Crystals of three elements: elastic constant C12, volume per atom and density

For 10 crystals of three elements, elastic constant C12, volume per atom and density were calculated with CHGNet 0.3.0+D3(BJ) using the chgnet package. The results are listed below.

```
crystal          C12 (GPa)  volume per atom (Å³)  density (g/cm³)
BiClO (P4/nmm)        60.9                18.421            7.825
BiBrO (P4/nmm)        44.4                20.731            8.140
Zn2SeS (R3m)          69.2                21.068            4.764
Al2SeS (P-3m1)        54.0                21.753            3.149
Mg2SeS (R3m)          38.7                23.972            2.765
BiIO (P4/nmm)         38.0                24.568            7.928
Cd2SeS (R3m)          47.9                26.898            5.184
Hg2SeS (R3m)          46.0                27.503            7.731
Bi2Te2S (R-3m)        37.0                30.437            7.695
Bi2Te2Se (R-3m)       34.6                31.729            7.873
```

Elastic constant C12 is highest for Zn2SeS (69.2 GPa) and lowest for Bi2Te2Se (34.6 GPa). Elastic constant C12 and volume per atom tend to move in opposite directions: where elastic constant C12 is higher, volume per atom is usually smaller. The tendency does not hold for Al2SeS and BiBrO. With elastic constant C12 values of 54.0 GPa and 44.4 GPa, the volume per atom of Al2SeS is larger: 21.753 Å³ against 20.731 Å³. Elastic constant C12 decreases steadily down the group: BiClO 60.9 GPa, BiBrO 44.4 GPa, BiIO 38.0 GPa.